**Calculated gap between filled and empty levels and substitution energy of tellurium-doped crystals**

The values in the table come from r2SCAN+rVV10 calculations in the unnamed plane-wave code and give the gap between filled and empty levels and substitution energy of 10 tellurium-doped crystals.

```
crystal  crystal structure                      defect  gap between filled and empty levels (eV)  substitution energy (eV)
Hf3N4                I-43d  Te-doped, cell of 56 atoms                                       1.4                       8.7
GeO2                rutile  Te-doped, cell of 24 atoms                                       1.0                       5.0
ZnS            zinc blende  Te-doped, cell of 32 atoms                                       1.6                       4.2
PbTiO3                P4mm  Te-doped, cell of 40 atoms                                       0.0                       3.9
SnS2                P6_3mc  Te-doped, cell of 54 atoms                                       1.1                       1.9
GaP            zinc blende  Te-doped, cell of 54 atoms                                       0.0                       1.8
GeSe                  Pnma  Te-doped, cell of 32 atoms                                       0.6                       1.4
GeS2              P4_2/nmc  Te-doped, cell of 24 atoms                                       0.6                       1.0
CdSe             rock salt  Te-doped, cell of 54 atoms                                       0.0                       0.7
In2SbAs              P-4m2  Te-doped, cell of 32 atoms                                       0.0                       0.3
```

Crystals with a higher substitution energy tend to have a larger gap between filled and empty levels as well, though the relation is not strict. An exception is Te-doped PbTiO3: its substitution energy of 3.9 eV is higher than that of Te-doped GeSe (1.4 eV), while its gap between filled and empty levels of 0.0 eV is smaller than that of Te-doped GeSe (0.6 eV). The same happens for Te-doped GaP and Te-doped GeS2. Here Te-doped GaP has the higher substitution energy of the two, 1.8 eV against 1.0 eV for Te-doped GeS2, and yet its gap between filled and empty levels is smaller, at 0.0 eV compared with 0.6 eV. The substitution energy ranges from 0.3 eV for Te-doped In2SbAs to 8.7 eV for Te-doped Hf3N4.